**Results for crystals of space group Pm: formation energy and density of states near the Fermi level**

The formation energy and density of states near the Fermi level given here for 16 crystals of space group Pm were obtained by calculation, with PBEsol as the method and GPAW as the code.

| crystal | formation energy (eV/atom) | DOS within 0.2 eV of the Fermi level (states/eV per atom) |
|---|---|---|
| TaSi3C4 | 0.626 | 0.2 |
| In5Cu3 | 0.065 | 0.3 |
| Fe4CoPd | 0.056 | 0.8 |
| Ag5Pt3 | 0.014 | 0.5 |
| Fe2Co2BC | −0.002 | 0.8 |
| AlCd2Ni | −0.083 | 0.4 |
| Al5Co3 | −0.310 | 0.6 |
| TaNiSiGe | −0.321 | 0.4 |
| Co2NiPtGe4 | −0.377 | 0.3 |
| ZrCoSiGe | −0.454 | 0.5 |
| Ti2NiPdSi4 | −0.503 | 0.5 |
| ZrNi2PtSi4 | −0.537 | 0.4 |
| TiPd2PtSi4 | −0.582 | 0.5 |
| ZrPtSiGe | −0.604 | 0.5 |
| VPd3Pt2Si3 | −0.614 | 0.5 |
| Ti3WSi4 | −0.644 | 0.6 |

Among all entries, TaSi3C4 shows the highest formation energy and Ti3WSi4 the lowest formation energy, with values of 0.626 eV/atom and −0.644 eV/atom respectively. The values for density of states near the Fermi level and formation energy appear unrelated in this table. For the 3 entries that contain titanium, the formation energy averages −0.576 eV/atom, compared with −0.195 eV/atom for all other entries.